The values of electron affinity, band gap, ionisation energy and mean nearest-neighbour distance shown here for 10 films with (100) faces come from PBEsol calculations carried out in the unnamed plane-wave code.

```
crystal          crystal structure    film  electron affinity (eV)  band gap (eV)  ionisation energy (eV)  mean nearest-neighbour distance (Å)
Ag2HgGeSe4(100)              I-42m  11.8 Å                    5.09          0.777                    5.87                                 2.44
Al2CuAgTe4(100)              I-42m  12.1 Å                    4.64          0.401                    5.04                                 2.56
CoSbS(100)                  Pmn2_1   3.6 Å                    4.59          0.234                    4.82                                 2.24
NbAlO4(100)                   P2_1   4.9 Å                    4.56          3.047                    7.60                                 1.84
Al3BiAs2(100)                I-4m2   8.3 Å                    4.22          0.369                    4.59                                 2.49
Cd2SiSnP4(100)                 I-4  11.5 Å                    4.18          0.870                    5.05                                 2.35
YNbO4(100)                    P2_1   5.1 Å                    4.04          2.744                    6.78                                 1.97
SrBiIO2(100)                  Cmcm   5.9 Å                    3.73          2.629                    6.36                                 2.43
Mg2ZnSe2S(100)              Cmc2_1  12.3 Å                    3.52          2.575                    6.10                                 2.42
TeO2(100)                 P4_12_12   9.7 Å                    3.00          2.744                    5.74                                 1.89
```

Broadly speaking, crystals whose band gap is larger mostly have a higher ionisation energy too. One exception is TeO2(100) against Mg2ZnSe2S(100): TeO2(100) has the larger band gap (2.744 eV against 2.575 eV), yet its ionisation energy is lower, at 5.74 eV compared with 6.10 eV. The band gap ranges from 0.234 eV for CoSbS(100) up to 3.047 eV for NbAlO4(100).